Values of minimum direct gaps were calculated for 13 crystals that contain oxygen using LDA in SIESTA and are tabulated here. Before the present calculations, each structure was relaxed with PBEsol. The mean atomic mass is computed from the formula and is not an output of the calculations.

| crystal | structure | mean atomic mass (u) | minimum direct gap (eV) |
|---|---|---|---|
| InCuO2 | R-3m | 52.59 | 0.736 |
| WO3 | P4/ncc | 57.96 | 0.910 |
| CrAg2O4 | Cmcm | 47.39 | 1.072 |
| CdPO3 | R3 | 38.28 | 1.505 |
| ZrPb3O5 | I4/mcm | 88.09 | 1.647 |
| SnO2 | P6_222 | 50.24 | 1.845 |
| LiNbO3 | R-3c | 29.57 | 2.571 |
| ZnSiO3 | C2/m | 28.29 | 2.621 |
| MgZnO2 | Pmmn | 30.42 | 2.972 |
| CaZrAl2O6 | Imm2 | 28.13 | 3.554 |
| Zr2HfSnO8 | I-4 | 50.64 | 3.796 |
| Mg3BeO4 | P3m1 | 18.24 | 3.927 |
| SiO2 | P4_32_12 | 20.03 | 5.533 |

Of the crystals in the table, SiO2 has the largest minimum direct gap, at 5.533 eV, and InCuO2 has the smallest minimum direct gap, at 0.736 eV. There is an inverse tendency: where the mean atomic mass is higher, the minimum direct gap is usually smaller.

One exception is Zr2HfSnO8 compared with LiNbO3. Its mean atomic mass of 50.64 u exceeds the 29.57 u of LiNbO3, while its minimum direct gap of 3.796 eV is larger than the 2.571 eV of LiNbO3. For SnO2 and Zr2HfSnO8, the mean atomic mass hardly differs (50.24 u against 50.64 u), whereas the minimum direct gap differs markedly (1.845 eV against 3.796 eV).